The following table gathers 8 crystals of space group I-42d, together with their basal-plane lattice thermal conductivity at 300 K and lattice parameter a as calculated at the PET-OMat-S level in UPET. The mean atomic mass is included for comparison. It follows from the formula rather than from any calculation.

```
crystal	mean atomic mass (u)	basal-plane lattice thermal conductivity at 300 K (W/(m K))	a (Å)
MgHgSe2	95.7	0.97	6.109
SiO2	20.0	13.53	5.044
Zn2SeS	60.4	14.52	5.594
GaAlAs2	61.6	32.91	5.740
GaAlP2	39.7	39.06	5.505
Cd2SeS	84.0	9.98	6.074
LiPN2	16.5	33.55	4.570
GaAlN2	31.2	80.17	4.473
```

- The basal-plane lattice thermal conductivity at 300 K is highest for GaAlN2, at 80.17 W/(m K), and lowest for MgHgSe2, at 0.97 W/(m K).
- As a rule, though not without exceptions, the crystals whose lattice parameter a is larger are those whose basal-plane lattice thermal conductivity at 300 K is lower.
- Not every pair follows the trend. Compare GaAlAs2 and SiO2: the lattice parameter a is 5.740 Å for GaAlAs2 and 5.044 Å for SiO2, while the basal-plane lattice thermal conductivity at 300 K is 32.91 W/(m K) and 13.53 W/(m K), so here the basal-plane lattice thermal conductivity at 300 K is higher for the crystal whose lattice parameter a is larger.
- Consider the series GaAlN2 80.17 W/(m K), GaAlP2 39.06 W/(m K), GaAlAs2 32.91 W/(m K), in which a single element is replaced by the next one down its group. The basal-plane lattice thermal conductivity at 300 K drops at each step.
- For the 3 crystals in the table that contain gallium, the basal-plane lattice thermal conductivity at 300 K averages 50.71 W/(m K). The other crystals have a mean basal-plane lattice thermal conductivity at 300 K of 14.51 W/(m K).